This table covers 11 crystals of space group I-42d. Their formation energy and lattice parameter a were calculated in SevenNet 0.13.0 at the SevenNet-l3i5+D3(BJ) level. The mean atomic mass column is taken from the formulas rather than computed.

| crystal | formation energy (eV/atom) | mean atomic mass (u) | a (Å) |
|---|---|---|---|
| SnO2 | −1.3054 | 50 | 5.790 |
| LiGaS2 | −1.1341 | 35 | 5.491 |
| LiGaSe2 | −0.9089 | 59 | 5.795 |
| AgGaS2 | −0.5762 | 60 | 5.735 |
| CuInS2 | −0.5459 | 61 | 5.481 |
| SnS2 | −0.4232 | 61 | 5.597 |
| GaAgSe2 | −0.4019 | 84 | 6.012 |
| SnSe2 | −0.2993 | 92 | 5.810 |
| CdSnAs2 | −0.0859 | 95 | 6.133 |
| SnTe2 | −0.0625 | 125 | 6.087 |
| CdGeAs2 | −0.0434 | 84 | 5.986 |

On the whole, entries whose formation energy is higher also show a higher mean atomic mass. Despite a formation energy of −0.0434 eV/atom, higher than the −0.0859 eV/atom of CdSnAs2, CdGeAs2 has a mean atomic mass of 84 u, which is lower than the 95 u of CdSnAs2.

In this set, the formation energy is highest for CdGeAs2 (−0.0434 eV/atom) and lowest for SnO2 (−1.3054 eV/atom). Down the group, the formation energy rises at every step: SnO2 −1.3054 eV/atom, SnS2 −0.4232 eV/atom, SnSe2 −0.2993 eV/atom, SnTe2 −0.0625 eV/atom.